### Crystals of three elements: bulk modulus, elastic constant C33 and volume per atom

Below are PET-OMat-S results for 7 crystals of three elements. The calculations were run in UPET and give the bulk modulus, elastic constant C33 and volume per atom of each crystal.

<table>
<tr><th>crystal</th><th>bulk modulus (GPa)</th><th>C33 (GPa)</th><th>volume per atom (Å³)</th></tr>
<tr><td>NiIr3Si4 (R3)</td><td>220.4</td><td>308.25</td><td>13.15</td></tr>
<tr><td>ZrWC (P3m1)</td><td>202.5</td><td>365.92</td><td>14.46</td></tr>
<tr><td>Fe2CoPd (R-3m)</td><td>166.8</td><td>315.96</td><td>12.63</td></tr>
<tr><td>Cd2Cu2N (P4/mmm)</td><td>67.6</td><td>46.87</td><td>16.28</td></tr>
<tr><td>GaAlAs2 (P-4m2)</td><td>63.1</td><td>99.35</td><td>23.68</td></tr>
<tr><td>HgCdSe2 (P-4m2)</td><td>42.3</td><td>52.51</td><td>30.37</td></tr>
<tr><td>SrLaBi (I4/mmm)</td><td>30.2</td><td>69.38</td><td>37.13</td></tr>
</table>

The bulk modulus of NiIr3Si4 is the highest in this set, at 220.4 GPa. At the other end, SrLaBi has a bulk modulus of 30.2 GPa. Crystals with a larger volume per atom tend to have a lower bulk modulus. The trend is not strict. The trend does not hold for NiIr3Si4 and Fe2CoPd. NiIr3Si4 has a larger volume per atom than Fe2CoPd (13.15 Å³ and 12.63 Å³). Its bulk modulus of 220.4 GPa is still higher than the 166.8 GPa of Fe2CoPd.